**Point defects in crystals that contain tantalum and their distance to the site's neighbours and change in volume per atom**

The following table gives distance to the site's neighbours and change in volume per atom for 14 point defects in crystals that contain tantalum. Each value is a calculated one. The method is rVV10, and the program is the unnamed code.

<table>
<tr><th>crystal</th><th>crystal structure</th><th>defect</th><th>mean distance to neighbours (Å)</th><th>change in volume (%)</th></tr>
<tr><td>TaWMoS6</td><td>P3m1</td><td>Te-doped, cell of 36 atoms</td><td>2.751</td><td>2.3</td></tr>
<tr><td>Ta2MoTe2Se4</td><td>P3m1</td><td>Cl-doped, cell of 36 atoms</td><td>2.508</td><td>−1.9</td></tr>
<tr><td>TaWSe3S</td><td>P3m1</td><td>Sb-doped, cell of 24 atoms</td><td>2.708</td><td>4.1</td></tr>
<tr><td>TaNbPdSe6</td><td>Cm</td><td>As-doped, cell of 45 atoms</td><td>2.680</td><td>0.0</td></tr>
<tr><td>TaS2</td><td>R3m</td><td>12.5% Nb</td><td>2.510</td><td>0.0</td></tr>
<tr><td>TaMoTeSe3</td><td>P3m1</td><td>Sc-doped, cell of 24 atoms</td><td>2.772</td><td>2.0</td></tr>
<tr><td>TaSe2</td><td>R3m</td><td>Sb-doped, cell of 24 atoms</td><td>2.855</td><td>0.9</td></tr>
<tr><td>Ta2W2Te3Se2S3</td><td>P3m1</td><td>12.5% Bi</td><td>2.963</td><td>1.6</td></tr>
<tr><td>Hf2TiTaSe8</td><td>C2/m</td><td>Sb-doped, cell of 36 atoms</td><td>2.859</td><td>0.8</td></tr>
<tr><td>TaSn2Se4S2</td><td>P3m1</td><td>N-doped, cell of 36 atoms</td><td>2.056</td><td>−0.5</td></tr>
<tr><td>Hf2TaSnS8</td><td>P3m1</td><td>Sb-doped, cell of 48 atoms</td><td>2.631</td><td>0.7</td></tr>
<tr><td>TaMo4Se10</td><td>P1</td><td>V-doped, cell of 30 atoms</td><td>2.532</td><td>−0.2</td></tr>
<tr><td>TaWMo2S8</td><td>Pmm2</td><td>I-doped, cell of 24 atoms</td><td>2.801</td><td>1.9</td></tr>
<tr><td>TaMnTe2Se2</td><td>P-6m2</td><td>Pb-doped, cell of 24 atoms</td><td>3.038</td><td>4.7</td></tr>
</table>

- The smallest change in volume per atom belongs to Cl-doped Ta2MoTe2Se4 (−1.9 %). The largest belongs to Pb-doped TaMnTe2Se2 (4.7 %).
- The distance to the site's neighbours and the change in volume per atom tend to rise together. A larger distance to the site's neighbours usually goes with a larger change in volume per atom.
- An exception is Sb-doped Hf2TiTaSe8. Its distance to the site's neighbours of 2.859 Å is larger than the 2.708 Å of Sb-doped TaWSe3S. Its change in volume per atom of 0.8 % is smaller than the 4.1 % of Sb-doped TaWSe3S.
- The mean change in volume per atom is 2.5 % for the 4 crystals that contain tungsten. It is 0.7 % for the remaining ones.